We have now calculated the minimum optical phonon frequency and band gap for 14 crystals of space group P-3m1 that contain sulfur, using PBE in VASP, and the results are collected in the table.

| crystal | min. optical phonon at Γ (cm⁻¹) | band gap (eV) |
|---|---|---|
| La2SO2 | 100 | 3.072 |
| Y2SO2 | 135 | 3.002 |
| BaNa2S2 | 96 | 2.954 |
| K2BaS2 | 73 | 2.671 |
| Mg2ZnS3 | 79 | 1.556 |
| AlGaCu2S4 | 24 | 0.915 |
| Pb3SeS2 | 34 | 0.469 |
| Pb3Se2S | 31 | 0.437 |
| Cd2PbSe2S | 28 | 0.223 |
| Ce2TeS2 | 72 | 0.000 |
| Nb4CS2N | 81 | 0.000 |
| Hg3SeS2 | -125 | 0.000 |
| Hg2PbSe2S | -77 | 0.000 |
| Cd3Se2S | -29 | 0.000 |

The minimum optical phonon frequency barely separates K2BaS2 from Ce2TeS2, at 73 cm⁻¹ and 72 cm⁻¹, while the band gap does, at 2.671 eV and 0.000 eV. Where the minimum optical phonon frequency is higher, the band gap is usually larger too. Compare Nb4CS2N with AlGaCu2S4. The minimum optical phonon frequency is higher for Nb4CS2N (81 cm⁻¹ against 24 cm⁻¹), but the band gap of Nb4CS2N is smaller (0.000 eV against 0.915 eV). For the 6 crystals that contain selenium, the band gap comes to 0.188 eV on average, against 1.771 eV for the remaining ones. A quick reading guide for the phonon table: negative values mark imaginary frequencies. Where one appears, the structure is not stable in this form.